Calculated degrees of spin polarisation near the Fermi level of crystals that contain ruthenium

We calculated the degrees of spin polarisation near the Fermi level of 10 crystals that contain ruthenium with LDA, using SIESTA, and collected the results in this table. For the structures, we relied on a prior relaxation with PBEsol. No calculation is needed for the mean atomic mass, since the formula fixes it.

| crystal | structure | mean atomic mass (u) | degree of spin polarisation (%) |
|---|---|---|---|
| Ca2HfRuO6 | I4/m | 45.6 | 85 |
| Sr2ZrRuO6 | I4/m | 46.4 | 69 |
| HfRuSn2O6 | I4/m | 61.3 | 33 |
| Co3RuSi4 | R3 | 48.8 | 16 |
| BaSrRu2O6 | Fm-3m | 52.3 | 9 |
| ZrRu2N3 | I4/mmm | 55.9 | 8 |
| RuPbO3 | cubic perovskite | 71.3 | 3 |
| CoNiRu2 | R-3m | 79.9 | 2 |
| Sr2HfRuO6 | P4/mmm | 55.1 | 1 |
| Co3NiPtRu5 | P4mm | 93.6 | 0 |

The mean atomic mass and the degree of spin polarisation near the Fermi level mostly move in opposite directions, so a higher mean atomic mass usually means a lower degree of spin polarisation near the Fermi level. Compare HfRuSn2O6 with BaSrRu2O6. Although the mean atomic mass of HfRuSn2O6 is higher (61.3 u against 52.3 u), its degree of spin polarisation near the Fermi level is higher, at 33 % against 9 %.

Some of these crystals exist only on paper, and calculations of this kind can't say whether all of them can be made.